# Point defects in crystals that contain carbon: calculated outward shift of the neighbours, maximum shift of a host atom and defect formation energy

Using SevenNet with SevenNet-l3i5, outward shift of the neighbours, maximum shift of a host atom and defect formation energy were calculated for 21 point defects in crystals that contain carbon. The table gives the results.

```
crystal      crystal structure                                             defect  mean outward shift of neighbours (Å)  max. shift of a host atom (Å)  defect formation energy (eV)
Hf3TiC2N2                  R3m         Hf vacancy (site 1 of 3), cell of 31 atoms                                   0.1                           0.12                           5.5
ZrTa2C3                  P-3m1                       Zr vacancy, cell of 23 atoms                                   0.0                           0.11                           5.5
ZrSiC2                     R3m                       Si vacancy, cell of 63 atoms                                   0.5                           0.61                           5.2
PbCO4                   I4_1md          O vacancy (1-fold site), cell of 23 atoms                                  −0.6                           0.81                           3.5
Ta3Nb2CN4                 P3m1          N vacancy (site 4 of 4), cell of 39 atoms                                   0.0                           0.05                           3.3
Nb4CN3                      Cm          N vacancy (site 3 of 3), cell of 23 atoms                                   0.1                           0.09                           3.2
Ti2CN                    P-3m1          N vacancy (site 2 of 2), cell of 47 atoms                                   0.0                           0.05                           3.2
Ta3AlC2               P6_3/mmc         Ta vacancy (3-fold site), cell of 47 atoms                                   0.1                           0.07                           3.1
Ti6AlSiC4                P-6m2                       Al vacancy, cell of 47 atoms                                   0.0                           0.05                           2.5
Zr4CN3                   Pm-3m                  C-on-N antisite, cell of 32 atoms                                   0.0                           0.02                           1.5
TiVCN                      R3m                        N vacancy, cell of 27 atoms                                   0.1                           0.12                           1.2
Si3C2                     R-3m   C-on-Si antisite (next to 1 C), cell of 40 atoms                                  −0.3                           0.39                           1.2
Si3Ge2C                   P3m1  C-on-Si antisite (next to 4 Ge), cell of 24 atoms                                  −0.3                           0.49                           1.0
Si4Ge3Sn4C5                 Pm  Ge-on-Si antisite (site 2 of 4), cell of 32 atoms                                   0.1                           0.12                           0.7
Zr2SiC                  Pmc2_1                 C-on-Si antisite, cell of 32 atoms                                   0.3                           0.45                           0.5
Si4GeSnC4                   Cm          C vacancy (site 1 of 4), cell of 29 atoms                                   0.0                           0.24                           0.3
TaNbC2                    R-3m                        C vacancy, cell of 27 atoms                                   0.1                           0.11                           0.3
GeC                       Imm2         Ge vacancy (site 2 of 3), cell of 29 atoms                                   0.2                           0.24                           0.2
WMo4C5                    Amm2   W-on-Mo antisite (site 2 of 2), cell of 30 atoms                                   0.0                           0.02                          −0.1
Si2GeSnC2                 P3m1         C vacancy (next to 4 Si), cell of 23 atoms                                  −0.2                           1.40                          −0.8
TiCrC2                    R-3m                Ti-on-Cr antisite, cell of 28 atoms                                   0.0                           0.07                          −1.7
```

Mean defect formation energy: 0.1 eV for the 3 crystals that contain tin, 2.2 eV for all others. The defect formation energy and the maximum shift of a host atom do not follow each other in any clear way here.

Energies below refer to neutral defects and to atoms exchanged with the pure elements.